# Calculated shear modulus and electronic permittivity of crystals of space group R3

For 18 crystals of space group R3, the shear modulus and electronic permittivity below were calculated with PBEsol using VASP.

| crystal | shear modulus (GPa) | electronic relative permittivity |
|---|---|---|
| Au6AsPS6 | 10.52 | 11.2 |
| ScAl2InSe6 | 30.35 | 10.9 |
| Ba3Al3SiGe2H3 | 40.54 | 15.3 |
| ZnGeSn2O6 | 51.90 | 6.2 |
| In3BiO6 | 52.53 | 5.7 |
| MgCdSn2O6 | 61.07 | 4.4 |
| MgZnSn2O6 | 64.33 | 4.3 |
| ScGa2BiO6 | 65.51 | 5.6 |
| MgZnGe2O6 | 81.33 | 4.0 |
| Mg2HfTiO6 | 82.75 | 4.4 |
| Lu2AlGaO6 | 84.83 | 4.1 |
| Mg2HfSnO6 | 93.36 | 4.0 |
| ScAl2BiO6 | 96.23 | 5.3 |
| Al3BiO6 | 96.67 | 4.8 |
| LuAl2InO6 | 100.05 | 4.1 |
| MgZnSi2O6 | 102.32 | 3.5 |
| AlGa3O6 | 106.25 | 4.1 |
| Li2TaPO6 | 136.03 | 4.7 |

The electronic permittivity is highest for Ba3Al3SiGe2H3 and lowest for MgZnSi2O6, at 15.3 and 3.5. The electronic permittivity mostly falls as the shear modulus rises, being lower in crystals whose shear modulus is higher. The tendency fails for Li2TaPO6 compared with MgZnGe2O6: shear modulus 136.03 GPa against 81.33 GPa, yet electronic permittivity 4.7 against 4.0, so its electronic permittivity is higher despite its higher shear modulus. Of the crystals, 15 contain oxygen. Their mean electronic permittivity is 4.6, against 12.5 for the rest. In the series MgZnSi2O6 3.5, MgZnGe2O6 4.0, MgZnSn2O6 4.3, one element moves down its group and the electronic permittivity rises at each step.